The table lists the defect formation energy, gap between filled and empty levels and maximum shift of a host atom of 16 point defects in crystals that contain sulfur, all calculated with r2SCAN in VASP.

| crystal | crystal structure | defect | defect formation energy (eV) | gap between filled and empty levels (eV) | max. shift of a host atom (Å) |
|---|---|---|---|---|---|
| ZnHgS2 | R3m | Zn-on-Hg antisite, cell of 28 atoms | −1.7 | 0.939 | 0.222 |
| MgCdSeS | P3m1 | Mg-on-Cd antisite, cell of 36 atoms | −1.6 | 2.086 | 0.090 |
| HfSeS | – | S-on-Se antisite, sheet, cell of 36 atoms | −0.4 | 1.139 | 0.027 |
| Sc4S3O3 | R32 | Sc interstitial, cell of 31 atoms | −0.1 | 0.000 | 0.562 |
| PbSnS2 | Pmmm | Sn-on-Pb antisite (site 1 of 2), cell of 24 atoms | 0.6 | 0.000 | 0.046 |
| Zn3Be2SeS4 | R3m | Se-on-S antisite (site 2 of 4), cell of 40 atoms | 0.6 | 2.719 | 0.096 |
| Mg8TeSe3S4 | P3m1 | S interstitial, cell of 49 atoms | 0.9 | 2.103 | 1.161 |
| ZnCdHgS3 | P3m1 | Cu interstitial, cell of 25 atoms | 1.6 | 0.000 | 0.661 |
| CrCuS2 | R3m | Cu-on-Cr antisite, cell of 28 atoms | 2.4 | 0.000 | 0.168 |
| Na6AsPS8 | P-4 | As-on-S antisite (next to 1 P), cell of 32 atoms | 2.5 | 0.519 | 0.216 |
| GeSnSeS | R3m | Sn interstitial, cell of 29 atoms | 2.5 | 0.058 | 1.433 |
| WSeS | – | Se vacancy, sheet, cell of 35 atoms | 2.6 | 1.308 | 0.146 |
| Rb4TeS | R-3m | Rb vacancy (4-fold site), cell of 23 atoms | 3.0 | 0.000 | 0.260 |
| Mg2SnS3 | Immm | S vacancy (site 1 of 2), cell of 29 atoms | 3.1 | 0.655 | 0.407 |
| RuS2 | Pa-3 | Ru vacancy, cell of 23 atoms | 3.7 | 0.000 | 0.062 |
| MgSO4 | Cmcm | O vacancy (3-fold site), cell of 35 atoms | 3.8 | 5.625 | 0.195 |

We see no clear link between the maximum shift of a host atom and the defect formation energy here. Of all entries, the Sn interstitial in GeSnSeS shows the largest maximum shift of a host atom (1.433 Å), while the S-on-Se antisite in HfSeS shows the smallest maximum shift of a host atom (0.027 Å).

We treat the defects as neutral and take the pure elements as the source and sink of exchanged atoms.